Listed here are 6 point defects in crystals that contain nitrogen and their gap between filled and empty levels and maximum atomic spin moment, each value calculated by GPAW 26.7.0 with revPBE. Before these runs, each structure was relaxed with PBE.

```
crystal    crystal structure                            defect  gap between filled and empty levels (eV)  max. spin moment of an atom (μB)
Si3N4                   P31c         C-doped, cell of 28 atoms                                     0.956                             0.232
AlN                 wurtzite  H interstitial, cell of 37 atoms                                     0.120                             0.188
Li4ZnH3N3               Imm2                           8.33% C                                     0.074                             0.213
MgSiN2                Pna2_1                             25% B                                     0.000                             0.095
Al4GaInN6               P3m1        Hg-doped, cell of 36 atoms                                     0.000                             0.076
ScAlN2                  P3m1         S-doped, cell of 36 atoms                                     0.000                             0.144
```

Of all entries, C-doped Si3N4 has the largest maximum atomic spin moment, 0.232 μB, and Hg-doped Al4GaInN6 the smallest maximum atomic spin moment, 0.076 μB. Gap between filled and empty levels tends to be larger where maximum atomic spin moment is larger. One exception: the maximum atomic spin moment of Li4ZnH3N3 with 8.33% C is larger than that of the H interstitial in AlN, 0.213 μB against 0.188 μB, yet its gap between filled and empty levels, 0.074 eV, is smaller than 0.120 eV.